For 17 point defects in crystals that contain aluminium, I calculated the maximum shift of a host atom and defect formation energy with SevenNet-l3i5 as implemented in SevenNet. The results are collected in the following table.

```
crystal	crystal structure	defect	max. shift of a host atom (Å)	defect formation energy (eV)
AlGa4InN6	Cm	N interstitial, cell of 37 atoms	0.76	2.79
Al4SiO8	C2/m	Al interstitial, cell of 27 atoms	1.67	2.99
AlInCuO4	R3m	Al-on-Cu antisite, cell of 28 atoms	0.20	-6.32
Al5NiPt2Ru2	P4mm	Al vacancy (next to 6 Al, 4 Pt and 4 Ru), cell of 39 atoms	0.09	2.85
Al2AsP	P3m1	As vacancy (site 2 of 2), cell of 31 atoms	0.23	3.49
Al2Cu	P-3m1	Al vacancy, +2% biaxial strain in the (0001) plane, cell of 26 atoms	0.16	0.78
Al2GaSb3	P3m1	Al vacancy (site 1 of 2), cell of 23 atoms	0.29	1.27
Al2GaIn3Sb6	P3m1	In-on-Sb antisite (next to 4 Al), cell of 36 atoms	0.06	1.25
Al4Cu	I4/mmm	O interstitial, cell of 26 atoms	0.22	-3.23
Al2In5P7	R3m	O interstitial, cell of 43 atoms	0.42	-2.25
Al4CuPt	R-3m	Cu interstitial, cell of 25 atoms	0.16	-0.35
Al2Ga3N5	R3m	Al vacancy (site 2 of 2), cell of 39 atoms	0.27	8.79
Ti3AlC	Pm-3m	O interstitial, cell of 41 atoms	0.24	-3.69
AlGaPN	P3m1	N interstitial, cell of 37 atoms	1.45	-0.70
AlIn4P5	R3m	P vacancy (site 2 of 5), cell of 29 atoms	0.45	2.01
La3Al11	Immm	La vacancy (site 2 of 2), cell of 27 atoms	0.12	3.06
AlP	wurtzite	P-on-Al antisite, cell of 36 atoms	0.05	0.52
```

The maximum shift of a host atom and the defect formation energy do not appear to be related in any clear way here. I find a mean maximum shift of a host atom of 0.83 Å for the 3 crystals that contain nitrogen, and 0.31 Å for the rest. The defects are neutral, and their energies are for atoms exchanged with the pure elements.